Below are 7 crystals that contain lithium. For each, the bulk modulus, transverse speed of sound and volume per atom were calculated with r2SCAN, using the unnamed plane-wave code. These calculations cannot tell us whether every crystal listed can be made. Some are known only on paper.

| crystal | bulk modulus (GPa) | transverse speed of sound (km/s) | volume per atom (Å³) |
|---|---|---|---|
| LiZnAs (half-Heusler) | 61.1 | 3.1 | 17.16 |
| LiTa2AgO6 (R32) | 164.4 | 3.1 | 11.48 |
| Sr2LiReO6 (Fm-3m) | 105.1 | 3.1 | 12.08 |
| Sr2LiRuO6 (I4/m) | 100.1 | 2.7 | 11.90 |
| Na2LiLu3Rh3Sb3 (Imm2) | 100.4 | 2.3 | 18.43 |
| BaSrLi2Bi2 (P-3m1) | 30.2 | 2.1 | 31.50 |
| LiLu (CsCl type) | 34.4 | 1.9 | 23.81 |

The volume per atom and the bulk modulus tend to move in opposite directions. Where the volume per atom is larger, the bulk modulus is mostly lower. Not every pair follows this. Sr2LiReO6 has a volume per atom of 12.08 Å³, and Sr2LiRuO6 one of 11.90 Å³. The bulk modulus of Sr2LiReO6 is higher, however, at 105.1 GPa compared with 100.1 GPa. The mean volume per atom is 11.82 Å³ among the 3 crystals that contain oxygen. It is 22.73 Å³ among all other entries. Among these crystals, the volume per atom of BaSrLi2Bi2 is largest, namely 31.50 Å³. That of LiTa2AgO6 is smallest, namely 11.48 Å³.